This table holds the volume per atom and lattice parameter c that I calculated for 18 crystals of the WC type. The calculations were done with r2SCAN in GPAW. The mean atomic mass is given by the formula and was not part of the calculations.

| crystal | mean atomic mass (u) | volume per atom (Å³) | c (Å) |
|---|---|---|---|
| HfTe | 153.05 | 23.4 | 3.8441 |
| LuY | 131.94 | 31.2 | 5.5841 |
| HfSe | 128.73 | 19.4 | 3.6094 |
| CuIr | 127.88 | 13.2 | 4.3084 |
| CoOs | 124.58 | 12.4 | 4.0953 |
| TaCo | 119.94 | 14.7 | 4.1629 |
| TiTa | 114.41 | 17.9 | 4.8449 |
| AlPt | 111.03 | 15.0 | 3.9577 |
| HfS | 105.28 | 17.2 | 3.4382 |
| RuMo | 98.51 | 14.6 | 4.4322 |
| WC | 97.93 | 10.4 | 2.8330 |
| MoGe | 84.29 | 15.8 | 3.5573 |
| FeCo | 57.39 | 10.0 | 3.8905 |
| LiPd | 56.68 | 13.9 | 4.1397 |
| NbN | 53.46 | 10.8 | 2.8719 |
| AlCo | 42.96 | 12.1 | 3.8112 |
| VN | 32.47 | 8.6 | 2.6423 |
| TiN | 30.94 | 9.8 | 2.7143 |

I find the largest volume per atom for LuY (31.2 Å³) and the smallest for VN (8.6 Å³). The mean atomic mass and the volume per atom tend to rise together: a higher mean atomic mass usually comes with a larger volume per atom.

CoOs and MoGe are an exception. CoOs has the higher mean atomic mass (124.58 u against 84.29 u). Yet its volume per atom is smaller, at 12.4 Å³ against 15.8 Å³. I record a further deviation for CuIr relative to HfS: the mean atomic mass of CuIr (127.88 u) is higher than that of HfS (105.28 u), whereas the volume per atom of CuIr (13.2 Å³) is smaller than that of HfS (17.2 Å³). Down the group, the volume per atom grows from one member to the next: HfS 17.2 Å³, HfSe 19.4 Å³, HfTe 23.4 Å³. I separated the 3 crystals that contain nitrogen from the rest. Their mean volume per atom is 9.7 Å³, that of the rest 16.1 Å³.